# Comparing elastic constant C11, minimum optical phonon frequency and lattice parameter a among crystals of the Cu3Au type

The table below lists the calculated elastic constant C11, minimum optical phonon frequency and lattice parameter a of 10 crystals of the Cu3Au type, obtained with PBEsol in VASP.

```
crystal,C11 (GPa),min. optical phonon at Γ (cm⁻¹),a (Å)
LuMg3,46.9,151,4.57
CaIn3,69.1,77,4.64
Ag3Sn,126.5,89,4.17
YGa3,132.7,90,4.21
TaHg3,178.3,68,4.27
CoCu3,210.3,178,3.54
Fe3Ni,247.8,222,3.48
HfCo3,272.0,129,3.67
FeNi3,312.7,210,3.49
TaPd3,318.0,112,3.92
```

Among these crystals, TaPd3 has the highest elastic constant C11 at 318.0 GPa, while LuMg3 has the lowest at 46.9 GPa. Looking down the table, the crystals with a larger lattice parameter a mostly show a lower elastic constant C11.

Not every crystal follows this pattern. Compare TaPd3 and Fe3Ni, whose lattice parameter a values are 3.92 Å and 3.48 Å, respectively. Although the lattice parameter a of TaPd3 is larger, its elastic constant C11 (318.0 GPa) is higher than that of Fe3Ni (247.8 GPa). The tendency fails for TaHg3 and Ag3Sn too. Here TaHg3 is the one with the larger lattice parameter a, 4.27 Å as opposed to 4.17 Å, while its elastic constant C11 is higher than that of Ag3Sn (178.3 GPa and 126.5 GPa).